We calculate the minimum optical phonon frequency and shear modulus of 8 crystals that contain aluminium with PET-OMat-S, using UPET 0.3.1, and collect the results in the table below.

| crystal | structure | min. optical phonon at Γ (cm⁻¹) | shear modulus (GPa) |
|---|---|---|---|
| Al4Co2CuRu | I4/mmm | 136.7 | 88 |
| Nb3Al3Ru2 | Pmm2 | 43.1 | 64 |
| TiTaAl2 | Pmmm | 90.8 | 63 |
| Al3CoAg | P3m1 | 133.7 | 61 |
| CaAl2 | cubic Laves | 178.4 | 47 |
| AlGa2SbP2 | I-4m2 | 65.8 | 37 |
| AlIn6As3P4 | R3m | 27.6 | 30 |
| Al2Pt | antifluorite | 216.2 | 20 |

Al4Co2CuRu has the highest shear modulus in the table (88 GPa), and Al2Pt has the lowest shear modulus (20 GPa). The minimum optical phonon frequency and the shear modulus show no clear relation in this table. Whether each of these crystals can actually be made lies outside what these calculations show, and some exist only on paper.